Crystals of space group Amm2: calculated mean nearest-neighbour distance, minimum optical phonon frequency and maximum zone-centre phonon frequency without LO shift

We report the mean nearest-neighbour distance, minimum optical phonon frequency and maximum zone-centre phonon frequency without LO shift of 9 crystals of space group Amm2, calculated at the MACE-MPA-0 level with MACE.

| crystal | mean nearest-neighbour distance (Å) | min. optical phonon at Γ (cm⁻¹) | max. phonon at Γ, no LO shift (cm⁻¹) |
|---|---|---|---|
| WSnO5 | 1.93 | −61 | 838 |
| Li12Bi4SO11 | 1.98 | −110 | 584 |
| Ca2ZrTiO6 | 2.01 | −43 | 787 |
| Hf3MoN2 | 2.17 | 41 | 500 |
| Ga4P3N | 2.19 | 83 | 415 |
| CaZn3S4 | 2.39 | 23 | 332 |
| Al3CoNiCu | 2.43 | 107 | 360 |
| W2Mo2Si5Ge3 | 2.61 | 97 | 380 |
| Al5Cu | 2.71 | 54 | 286 |

As a general tendency, the mean nearest-neighbour distance is smaller in crystals whose maximum zone-centre phonon frequency without LO shift is higher. W2Mo2Si5Ge3 and CaZn3S4 go against this trend: W2Mo2Si5Ge3 has the higher maximum zone-centre phonon frequency without LO shift of the two (380 cm⁻¹ against 332 cm⁻¹), yet its mean nearest-neighbour distance is larger (2.61 Å against 2.39 Å). Following common practice, imaginary phonon frequencies appear as negative numbers in the table. Their presence means the structure, as given, is not stable.